## Debye temperature, volume per atom and shear modulus of crystals of space group Cm

We ran PBEsol calculations in the unnamed code on 13 crystals of space group Cm, and what you see in the table are the resulting Debye temperature, volume per atom and shear modulus.

```
crystal       elastic Debye temperature (K)  volume per atom (Å³)  shear modulus (GPa)
ScAl3Ga2N6                              664                11.352                85.82
TaW2CN2                                 607                10.310               253.14
Zr4SiGe7                                433                17.563                82.80
Ga7AsP6                                 416                20.449                51.62
AgSi2P3                                 415                19.100                41.27
Si7Ge4Pb                                384                22.177                46.26
MgZn4S2O3                               383                14.460                35.50
CrPd3Pt                                 322                14.315                71.68
Na2Mg2SbP                               259                27.862                13.84
CaMg2ZnCd2S6                            241                23.826                14.14
Mg4Zn2Te3S3                             239                26.101                16.86
CdCu2SnSe3S                             234                23.123                22.40
Sc3GaP4                                 195                24.038                 7.78
```

A crystal with a higher shear modulus here usually also has a higher Debye temperature, though it isn't a strict rule. If you compare CrPd3Pt with AgSi2P3, it goes against the trend. CrPd3Pt has the higher shear modulus (71.68 GPa against 41.27 GPa), and still its Debye temperature (322 K) is lower than that of AgSi2P3 (415 K). These calculations do not settle whether the crystals can be made. Some of them have only ever existed on paper.